The net spin moments per atom of 7 crystals of space group Pm that contain oxygen were calculated with PBE, using SIESTA 5.4.2, and are collected in the table. All structures were first relaxed using PBEsol. The mean atomic mass is fixed by the formula and is not an output of the calculations.

```
crystal,net moment per atom (μB),mean atomic mass (u)
V3AlO6,0.48,27.58
Mg3Co5O8,0.94,30.97
Mg3Cu5O8,0.14,32.41
MgZnCdCuO4,0.12,41.20
BaSrVSbO6,0.07,49.36
Ba2VSbO6,0.07,54.34
Ba2VBiO6,0.05,63.06
```

The net spin moment per atom tends to fall as the mean atomic mass rises. Compare Mg3Co5O8 with V3AlO6: the mean atomic mass is 30.97 u and 27.58 u respectively, so Mg3Co5O8 has the higher mean atomic mass, yet its net spin moment per atom is larger (0.94 μB against 0.48 μB).